**On the effective electron mass, minimum direct gap and effective hole mass of crystals that contain boron**

The following table lists 11 crystals that contain boron together with their effective electron mass, minimum direct gap and effective hole mass, values that were obtained from TASK calculations carried out in VASP. The crystal structures used in these calculations had previously been relaxed with r2SCAN. Whereas the other quantities were calculated, the mean atomic mass is obtained directly from the formula of each crystal.

| crystal | structure | mean atomic mass (u) | electron mass (mₑ) | minimum direct gap (eV) | hole mass (mₑ) |
|---|---|---|---|---|---|
| SrGaBO4 | Pnma | 33.16 | 0.47 | 6.02 | 2.0 |
| B4AsP3 | R3m | 26.39 | 0.29 | 3.12 | 0.2 |
| Cu2B2SeS3 | C2 | 40.48 | 0.42 | 2.17 | 0.5 |
| B4PN3 | Pm | 14.53 | 0.41 | 2.03 | 0.3 |
| GaB2P3 | P3m1 | 30.71 | 0.32 | 1.82 | 0.3 |
| Al3BAsP3 | Pmm2 | 32.45 | 0.39 | 1.47 | 0.3 |
| Ga2BP3 | I-4m2 | 40.53 | 0.33 | 1.20 | 0.2 |
| GaBAsP | Pmm2 | 46.61 | 0.25 | 0.93 | 0.2 |
| Si2BP | I-42d | 24.49 | 0.28 | 0.74 | 0.3 |
| GaB2SbAs2 | P3m1 | 60.49 | 0.15 | 0.72 | 0.2 |
| BSi2As | I-42d | 35.48 | 0.28 | 0.45 | 0.2 |

The largest effective electron mass in the table is found for SrGaBO4, namely 0.47 mₑ, and the smallest for GaB2SbAs2, namely 0.15 mₑ. Looking across the table, the effective electron mass is mostly larger where the minimum direct gap is larger, even if this does not hold for every pair of crystals. An exception can be seen in B4AsP3 compared with Al3BAsP3, since B4AsP3 has a larger minimum direct gap (3.12 eV as opposed to 1.47 eV) but a smaller effective electron mass (0.29 mₑ as opposed to 0.39 mₑ).